Table of outward shift of the neighbours, defect formation energy, maximum shift of a host atom and density of states near the Fermi level for point defects in crystals that contain silicon

We calculate the outward shift of the neighbours, defect formation energy, maximum shift of a host atom and density of states near the Fermi level of 9 point defects in crystals that contain silicon with LDA, using Quantum ESPRESSO, and collect the results in the table below.

```
crystal,crystal structure,defect,mean outward shift of neighbours (Å),defect formation energy (eV),max. shift of a host atom (Å),DOS within 0.4 eV of the Fermi level (states/eV per atom)
Si4Ge2SnC3,R3m,"C-on-Ge antisite (3-fold site), cell of 30 atoms",-0.34,-0.9,0.3,0.119
La3Si3Sb,P-6m2,"Si-on-Sb antisite, cell of 28 atoms",-0.28,-0.1,0.3,0.530
MnFeCoSi,F-43m,"Mn-on-Co antisite, cell of 32 atoms",0.00,0.1,0.0,1.011
NiSi2,fluorite,"Ni vacancy, cell of 23 atoms",-0.09,1.1,0.1,0.283
Ti3NbSi4,Pmmm,"Si vacancy (site 2 of 2), cell of 31 atoms",-0.03,2.2,0.1,0.640
Ti3V2Si3,P6_3/mcm,"V vacancy, cell of 31 atoms",-0.05,2.9,0.1,0.665
LaTi3Si4,Pm,"Si vacancy (site 3 of 4), cell of 31 atoms",0.01,3.2,0.1,0.729
Co3NiSi8,Pm-3m,"Si-on-Co antisite, cell of 24 atoms",0.13,3.3,0.1,0.239
Hf2Si,I4/mcm,"Si vacancy, cell of 23 atoms",-0.01,3.9,0.0,0.544
```

Sort the table by outward shift of the neighbours, and the defect formation energy mostly increases along with it. The Mn-on-Co antisite in MnFeCoSi and the V vacancy in Ti3V2Si3 go against the tendency. The outward shift of the neighbours of the Mn-on-Co antisite in MnFeCoSi is larger (0.00 Å, compared with -0.05 Å), and still its defect formation energy is lower: 0.1 eV compared with 2.9 eV. The outward shift of the neighbours is largest for the Si-on-Co antisite in Co3NiSi8, at 0.13 Å, and smallest for the C-on-Ge antisite in Si4Ge2SnC3, at -0.34 Å.

All defects are neutral, and their energies refer to atoms exchanged with the pure elements.